What follows are the calculated densities of states near the Fermi level of 6 crystals of space group R32. The method was TPSS, and the program was VASP. Before these calculations, the structures had already been relaxed with PBE. No calculation was needed for the mean atomic mass. The chemical formula fixes it.

| crystal | DOS within 0.2 eV of the Fermi level (states/eV per atom) | mean atomic mass (u) |
|---|---|---|
| Au5Sn | 0.3 | 183.9 |
| In5Sn | 0.5 | 115.5 |
| VMo2N3 | 0.5 | 47.5 |
| VW2N3 | 0.6 | 76.8 |
| VCr2N3 | 0.7 | 32.8 |
| Fe4S3O3 | 0.7 | 36.8 |

The series VCr2N3 0.7 states/eV per atom, VMo2N3 0.5 states/eV per atom, VW2N3 0.6 states/eV per atom swaps one element for the next one down its group. The density of states near the Fermi level goes up at some steps and down at others. As a rule, the density of states near the Fermi level is lower where the mean atomic mass is higher. The tendency does not hold for VW2N3 and VMo2N3. Of the two, VW2N3 has the higher mean atomic mass, at 76.8 u compared with 47.5 u. But its density of states near the Fermi level of 0.6 states/eV per atom is higher than the 0.5 states/eV per atom of VMo2N3.